The table lists the band gaps of 7 crystals that contain potassium, calculated with PBEsol in CP2K 2026.2. The geometries come from a prior relaxation with HSE06. Mean atomic masses are taken from the formulas, not from the calculations.

```
crystal             band gap (eV)  mean atomic mass (u)
RbK2Nb3O9 (P3m1)              2.5                 39.09
KNbO3 (R3m)                   2.4                 36.00
K2O (antifluorite)            2.0                 31.40
K5Li3O4 (P-43m)               2.1                 23.36
KLi7O4 (P-43m)                4.0                 12.64
K7LiO4 (P-43m)                1.9                 28.72
Rb2KNb3O9 (P3m1)              2.7                 42.18
```

The table shows no clear relation between mean atomic mass and band gap. KLi7O4 has the largest band gap in the table (4.0 eV), and K7LiO4 has the smallest band gap (1.9 eV). With PBEsol, calculated band gaps usually come out smaller than in experiment.